**Results for crystals of two elements: formation energy and mean nearest-neighbour distance**

Calculations with PET-OMat-S in UPET 0.3.1 provide the formation energy and mean nearest-neighbour distance of 16 crystals of two elements, which are set out in the table below. The mean atomic mass requires no calculation, since it is fixed by the chemical formula alone.

```
crystal,structure,formation energy (eV/atom),mean atomic mass (u),mean nearest-neighbour distance (Å)
VC,Cmcm,-0.05,31,2.031
ScTe,P6_3/mmc,-1.15,86,2.927
Li2S,P6_3/mmc,-1.19,15,2.299
HfV2,cubic Laves,0.02,93,2.733
TiMo,R-3m,0.18,72,2.691
AlAg3,Cu3Au type,-0.06,88,2.894
WN2,P6_3/mmc,-0.33,71,1.643
NiSb,P6_3/mmc,0.03,90,2.510
SiC,R-3m,0.04,20,1.759
Fe7Ni,Cmmm,0.00,56,2.451
LaAl3,P6_3/mmc,0.17,55,2.876
Al4C3,R-3m,-0.15,21,1.975
InNi,R-3m,0.10,87,2.680
Si7Sn,R3,0.20,39,2.390
Re2W,Fmmm,0.20,185,2.714
GdN,rock salt,-1.65,86,2.495
```

The largest mean nearest-neighbour distance in the table is found for ScTe, namely 2.927 Å, and the smallest for WN2, namely 1.643 Å. The mean nearest-neighbour distance and the mean atomic mass broadly move together in this set, so that crystals with a larger mean nearest-neighbour distance mostly show a higher mean atomic mass as well. An exception can be seen in LaAl3 compared with NiSb, since LaAl3 has a larger mean nearest-neighbour distance (2.876 Å as opposed to 2.510 Å) but a lower mean atomic mass (55 u as opposed to 90 u). Although the mean nearest-neighbour distance of TiMo (2.691 Å) is almost identical to that of Re2W (2.714 Å), the two differ markedly in mean atomic mass, with 72 u against 185 u.